### Mean nearest-neighbour distance, density, Poisson's ratio and Debye temperature of crystals with the Heusler structure that contain iron, calculated values

The following table gives the mean nearest-neighbour distance, density, Poisson's ratio and Debye temperature for 15 crystals with the Heusler structure that contain iron. These values come from MACE-MPA-0 calculations carried out in MACE 0.3.16.

```
crystal  mean nearest-neighbour distance (Å)  density (g/cm³)  Poisson's ratio  elastic Debye temperature (K)
VAlFe2                                2.4793             6.71            0.255                            640
MnAlFe2                               2.4724             6.91            0.289                            520
AlFeCo2                               2.4769             7.12            0.301                            549
V2CrFe                                2.5050             7.20            0.315                            543
BeFeCo2                               2.3780             7.33            0.294                            545
NbAlFe2                               2.5658             7.39            0.267                            586
FeCo2Si                               2.4314             7.57            0.341                            497
AlFe2Mo                               2.5379             7.74            0.317                            485
V2FeMo                                2.5818             7.95            0.352                            475
GaFeCo2                               2.4839             8.57            0.302                            488
Fe2CoRh                               2.5484             8.91            0.325                            443
InFeCo2                               2.5894             8.96            0.326                            384
TaAlFe2                               2.5607            10.27            0.290                            490
FeRu2Sn                               2.7026            10.29            0.320                            375
V2FeW                                 2.5912            10.59            0.355                            401
```

Values of the Poisson's ratio lie between 0.255, for VAlFe2, and 0.355, for V2FeW. Where the Debye temperature is higher, the Poisson's ratio is usually lower. The trend does not hold for V2FeMo and FeRu2Sn. Although the Debye temperature of V2FeMo is higher (475 K compared with 375 K), its Poisson's ratio is higher, at 0.352 against 0.320. Averaged over the 6 crystals that contain aluminium, the Poisson's ratio is 0.286, against 0.326 for the other crystals.